For 15 crystals that contain yttrium we ran PBEsol calculations in the unnamed plane-wave code. The table shows the resulting density of states near the Fermi level and mean nearest-neighbour distance. The mean atomic mass does not come out of the calculations but follows from the chemical formula.

| crystal | DOS within 0.2 eV of the Fermi level (states/eV per atom) | mean nearest-neighbour distance (Å) | mean atomic mass (u) |
|---|---|---|---|
| YZrN2 (R-3m) | 0.2 | 2.31 | 52 |
| YNiC2 (Amm2) | 0.3 | 1.82 | 43 |
| YSi2 (I4/mmm) | 0.4 | 2.43 | 48 |
| LuYCu2 (Heusler) | 0.5 | 2.93 | 98 |
| YMn2GeC (Cmcm) | 0.6 | 2.08 | 57 |
| YAl3 (Fm-3m) | 0.6 | 2.94 | 42 |
| YCu2 (Imma) | 0.6 | 2.61 | 72 |
| Y2CrCoO6 (P-6m2) | 0.6 | 1.97 | 38 |
| YZrHf2 (Pmm2) | 0.8 | 3.14 | 134 |
| Y3Mg3CuAg2 (Amm2) | 0.9 | 2.83 | 69 |
| YMnC (P4/nmm) | 0.9 | 2.22 | 52 |
| Y4InAgHg2 (R-3m) | 1.0 | 3.13 | 122 |
| Y3MgN (Pm-3m) | 1.1 | 2.61 | 61 |
| YSc3N (Pm-3m) | 1.6 | 2.48 | 48 |
| GdY5 (Amm2) | 1.9 | 3.48 | 100 |

The largest mean nearest-neighbour distance in the table belongs to GdY5 (3.48 Å). The smallest mean nearest-neighbour distance belongs to YNiC2 (1.82 Å). If you compare pairs of crystals, the one with the higher mean atomic mass mostly also has the larger mean nearest-neighbour distance. An example that breaks the pattern: YMn2GeC (mean atomic mass 57 u, mean nearest-neighbour distance 2.08 Å) and YAl3 (mean atomic mass 42 u, mean nearest-neighbour distance 2.94 Å). Although the mean atomic mass of YMn2GeC is higher, its mean nearest-neighbour distance is smaller.

Calculations of this kind do not tell us whether all of these crystals can actually be made. Some of them exist only on paper.